**A table of minimum direct gaps for crystals of four elements**

This table gives calculated minimum direct gaps for 9 crystals of four elements. The calculations used HSE06@PBE and were run in GPAW 26.7.0. Relaxation of the structures was done separately, with PBE+D3(BJ). The mean atomic mass comes straight from the formula, not from the calculations.

```
crystal             minimum direct gap (eV)  mean atomic mass (u)
AlB3PN3 (Pmm2)                        2.365                    17
AlB3PN3 (P3m1)                        2.553                    17
AlGa2B3N6 (Amm2)                      3.530                    24
LiGaNCl (R3m)                         3.650                    32
Al8Te3Se3S2 (Pm)                      1.570                    56
Al2Ga5InSe8 (P3m1)                    1.595                    72
PtSn2SeS5 (P3m1)                      2.013                    75
W2Mo2Se7S (Cm)                        1.678                    95
AgBiTeSe (R3m)                        1.322                   131
```

By minimum direct gap, LiGaNCl comes out on top with 3.650 eV and AgBiTeSe at the bottom with 1.322 eV. Where the minimum direct gap is larger, the mean atomic mass is usually lower. LiGaNCl and AlB3PN3 (Pmm2) are an exception. LiGaNCl has a larger minimum direct gap than AlB3PN3 (Pmm2) (3.650 eV and 2.365 eV), but a higher mean atomic mass (32 u and 17 u).